**Formation energy, volume per atom and minimum optical phonon frequency computed for a set of crystals of three elements**

The table lists 7 crystals of three elements with their formation energy, volume per atom and minimum optical phonon frequency. We calculated these values with MACE-MPA-0, using MACE 0.3.16.

```
crystal   structure  formation energy (eV/atom)  volume per atom (Å³)  min. optical phonon at Γ (cm⁻¹)
Ga5SbAs4        R3m                       -0.29                24.830                            35.52
Nb2As3P        C2/m                       -0.57                17.595                            68.98
Al4NiCu2        R3m                       -0.05                14.155                            63.62
YInO3          P3m1                       -2.60                13.436                           106.64
Ge2CO6         C222                       -1.39                13.385                          -168.08
ScInO3          R32                       -2.68                12.647                           147.18
Mg3Ge2O7     Cmc2_1                       -2.30                 9.865                            74.03
```

Among these crystals, the volume per atom is largest for Ga5SbAs4 (24.830 Å³). It is smallest for Mg3Ge2O7 (9.865 Å³). We observe a positive trend between the volume per atom and the formation energy. Exceptions may occur.

Ga5SbAs4 and Al4NiCu2 run against this trend. Ga5SbAs4 has the larger volume per atom (24.830 Å³ against 14.155 Å³). Yet its formation energy is lower (-0.29 eV/atom against -0.05 eV/atom). The 4 crystals that contain oxygen have a mean volume per atom of 12.333 Å³. The remaining crystals average 18.860 Å³. YInO3 and Ge2CO6 nearly match in volume per atom (13.436 Å³ against 13.385 Å³). In formation energy they differ clearly (-2.60 eV/atom against -1.39 eV/atom). A negative phonon frequency in this table corresponds to an imaginary mode. This result implies that the crystal is not stable in the given structure.